**Results for crystals that contain aluminium: volume per atom, maximum zone-centre phonon frequency without LO shift and density**

We calculate volume per atom, maximum zone-centre phonon frequency without LO shift and density for 13 crystals that contain aluminium with SevenNet-l3i5, running SevenNet, and list the results below.

```
crystal        structure  volume per atom (Å³)  max. phonon at Γ, no LO shift (cm⁻¹)  density (g/cm³)
AlNi5As           P4/mmm                 12.31                                   316             7.62
AlAs         zinc blende                 23.58                                   318             3.59
SrAl4             I4/mmm                 22.36                                   337             2.90
AlGaSbP              R3m                 25.38                                   378             4.08
Al4Ni3              C2/m                 14.07                                   404             4.79
Al5CuRu            P-6m2                 14.97                                   435             4.75
AlGaIn3P3N2           Cm                 18.98                                   559             4.92
Y3Sc2AlN6           P2/m                 12.75                                   616             5.08
AlIn2B2P5             Cm                 17.44                                   723             4.12
YAlO3             I4/mcm                 10.35                                   744             5.26
Al3Ga2N5             R3m                 11.06                                   795             4.36
NaNbAl2O6           P4mm                 12.99                                   880             3.40
AlIn2B3N6           P31m                  9.96                                  1091             5.18
```

The density spans from 2.90 g/cm³ for SrAl4 to 7.62 g/cm³ for AlNi5As. The density and the volume per atom tend to move in opposite directions: a higher density usually comes with a smaller volume per atom. AlGaIn3P3N2 and NaNbAl2O6 do not fit the tendency. With the higher density (4.92 g/cm³ against 3.40 g/cm³), AlGaIn3P3N2 still has the larger volume per atom (18.98 Å³ against 12.99 Å³). AlGaIn3P3N2 has more volume per atom than NaNbAl2O6 and still comes out denser. Its atoms weigh 56.21 u on average, against 26.59 u in NaNbAl2O6. Since density is mean atomic mass over volume per atom, this difference in mass decides the comparison. AlGaSbP matches AlIn2B2P5 closely in density (4.08 g/cm³ against 4.12 g/cm³) but not in volume per atom, where it has 25.38 Å³ against 17.44 Å³.